The table lists volume per atom and bulk modulus for 9 crystals of two elements, calculated with AFQMC in the unnamed code. Mean atomic mass needs no calculation. The formula fixes it.

<table>
<tr><th>crystal</th><th>structure</th><th>volume per atom (Å³)</th><th>mean atomic mass (u)</th><th>bulk modulus (GPa)</th></tr>
<tr><td>K2O</td><td>antifluorite</td><td>21.6</td><td>31.40</td><td>31.8</td></tr>
<tr><td>PbTe</td><td>rock salt</td><td>33.7</td><td>167.40</td><td>45.4</td></tr>
<tr><td>SrF2</td><td>fluorite</td><td>16.2</td><td>41.87</td><td>72.2</td></tr>
<tr><td>Li2O</td><td>antifluorite</td><td>8.0</td><td>9.96</td><td>85.2</td></tr>
<tr><td>SiGe</td><td>zinc blende</td><td>21.1</td><td>50.36</td><td>93.8</td></tr>
<tr><td>SnC</td><td>zinc blende</td><td>15.9</td><td>65.36</td><td>143.5</td></tr>
<tr><td>AlN</td><td>zinc blende</td><td>10.5</td><td>20.49</td><td>208.8</td></tr>
<tr><td>Be2C</td><td>antifluorite</td><td>6.8</td><td>10.01</td><td>209.1</td></tr>
<tr><td>BN</td><td>zinc blende</td><td>5.9</td><td>12.41</td><td>389.4</td></tr>
</table>

As a rule, the entries with larger volumes per atom show lower bulk moduli. The trend breaks for SnC and Li2O. Although the volume per atom of SnC is larger, at 15.9 Å³ against 8.0 Å³, its bulk modulus of 143.5 GPa is higher than the 85.2 GPa of Li2O. The bulk modulus ranges from 31.8 GPa for K2O to 389.4 GPa for BN. Averaged over the 4 crystals that have the zinc-blende structure, the bulk modulus is 208.9 GPa. The remaining entries average 88.7 GPa.